Formation energy, phonon-limited resistivity at 300 K and Drude plasma energy for a set of crystals that contain germanium

Below are 6 crystals that contain germanium with their formation energy, phonon-limited resistivity at 300 K and Drude plasma energy. Each value was calculated in the unnamed code with PBEsol.

<table>
<tr><th>crystal</th><th>formation energy (eV/atom)</th><th>resistivity from phonons at 300 K (μΩ cm)</th><th>Drude plasma energy (eV)</th></tr>
<tr><td>BaAl2AuGe (I4mm)</td><td>-0.60</td><td>26.1</td><td>3.8</td></tr>
<tr><td>TiRuGe (P4/nmm)</td><td>-0.56</td><td>35.5</td><td>3.3</td></tr>
<tr><td>TiVSi2Ge2 (F222)</td><td>-0.48</td><td>16.4</td><td>3.8</td></tr>
<tr><td>CaAg2Ge2 (I4/mmm)</td><td>-0.35</td><td>10.8</td><td>5.5</td></tr>
<tr><td>TiWSi2Ge2 (P4mm)</td><td>-0.33</td><td>18.2</td><td>4.5</td></tr>
<tr><td>WSiGe (P4/nmm)</td><td>-0.23</td><td>16.3</td><td>2.8</td></tr>
</table>

WSiGe has the highest formation energy in the table, -0.23 eV/atom. BaAl2AuGe has the lowest formation energy, -0.60 eV/atom. In most cases, the formation energy is lower where the phonon-limited resistivity at 300 K is higher. This is a tendency, not a rule. The trend does not hold for TiRuGe and BaAl2AuGe. Phonon-limited resistivity at 300 K: 35.5 μΩ cm for TiRuGe, 26.1 μΩ cm for BaAl2AuGe. Formation energy: -0.56 eV/atom for TiRuGe, -0.60 eV/atom for BaAl2AuGe. So TiRuGe has the higher phonon-limited resistivity at 300 K, but its formation energy is higher. TiVSi2Ge2 and WSiGe are close in phonon-limited resistivity at 300 K, with 16.4 μΩ cm and 16.3 μΩ cm. Still, their values of formation energy are far apart, -0.48 eV/atom and -0.23 eV/atom. The 3 crystals that contain silicon have a mean formation energy of -0.35 eV/atom. The others have a mean of -0.50 eV/atom.